## Calculated ionisation energy, electron affinity, surface energy and mean nearest-neighbour distance of films with (11-20) faces that contain phosphorus

The calculations used PBE in VASP and cover 9 films with (11-20) faces that contain phosphorus. For each, the table gives the ionisation energy, electron affinity, surface energy and mean nearest-neighbour distance.

| crystal | crystal structure | film | ionisation energy (eV) | electron affinity (eV) | surface energy (J/m²) | mean nearest-neighbour distance (Å) |
|---|---|---|---|---|---|---|
| BP(11-20) | wurtzite | 4.8 Å | 5.757 | 5.537 | 1.7 | 1.9029 |
| GaAlP2(11-20) | P3m1 | 5.8 Å | 5.723 | 4.558 | 0.8 | 2.3475 |
| Al2In3As2P3(11-20) | R3m | 6.2 Å | 5.287 | 4.675 | 0.6 | 2.4807 |
| In5AsP4(11-20) | R3m | 6.4 Å | 5.151 | 4.451 | 0.6 | 2.5707 |
| Ga2PN(11-20) | P3m1 | 5.3 Å | 5.409 | 4.437 | 0.5 | 2.0238 |
| AlInAsP(11-20) | R3m | 10.3 Å | 5.169 | 4.237 | 0.5 | 2.4581 |
| In3SbP2(11-20) | P3m1 | 6.6 Å | 5.006 | 4.393 | 0.5 | 2.6163 |
| Ga2SbP(11-20) | R3m | 8.3 Å | 4.855 | 3.930 | 0.4 | 2.4487 |
| Mg2PBr(11-20) | R3m | 12.7 Å | 5.099 | 4.107 | 0.3 | 2.4816 |

The highest ionisation energy in the table belongs to BP(11-20), at 5.757 eV, and the lowest ionisation energy to Ga2SbP(11-20), at 4.855 eV. Crystals with a larger electron affinity tend to have a higher ionisation energy as well. The tendency does not hold for Al2In3As2P3(11-20) and GaAlP2(11-20). Although Al2In3As2P3(11-20) has a larger electron affinity, 4.675 eV compared with 4.558 eV, its ionisation energy of 5.287 eV is lower than the 5.723 eV of GaAlP2(11-20).